**Crystals of two elements: calculated Young's modulus, density and bulk modulus**

We calculated the Young's modulus, density and bulk modulus of 12 crystals of two elements with PBEsol in VASP 6.6.1. The results are collected in the table below.

| crystal | structure | Young's modulus (GPa) | density (g/cm³) | bulk modulus (GPa) |
|---|---|---|---|---|
| Y2O3 | P-3m1 | 138.64 | 5.7 | 151.4 |
| Cr3Si | Pm-3n | 416.63 | 6.9 | 268.8 |
| SiGe5 | I-4m2 | 125.69 | 4.9 | 72.2 |
| HfIr | P4/mmm | 184.88 | 18.2 | 226.8 |
| Ta3W | Fm-3m | 206.82 | 17.7 | 234.7 |
| AlMo | Cmmm | 221.22 | 6.8 | 190.1 |
| MnFe3 | Cmmm | 278.15 | 8.6 | 235.5 |
| Si3C | Imm2 | 185.06 | 2.7 | 131.6 |
| CrP | Pnma | 365.58 | 5.9 | 221.1 |
| SrPb | Cmcm | 45.49 | 6.9 | 31.4 |
| TaS4 | P4/mcc | 134.72 | 5.6 | 75.5 |
| RhRu | P-3m1 | 398.22 | 12.6 | 318.7 |

Of all crystals in the table, Cr3Si has the highest Young's modulus and SrPb the lowest. As a rule of thumb for this table, the higher the bulk modulus, the higher the Young's modulus. Not every pair of crystals follows it. The tendency does not hold for HfIr and AlMo. For HfIr, the bulk modulus is 226.8 GPa and the Young's modulus is 184.88 GPa. For AlMo, they are 190.1 GPa and 221.22 GPa. So HfIr has the higher bulk modulus but the lower Young's modulus.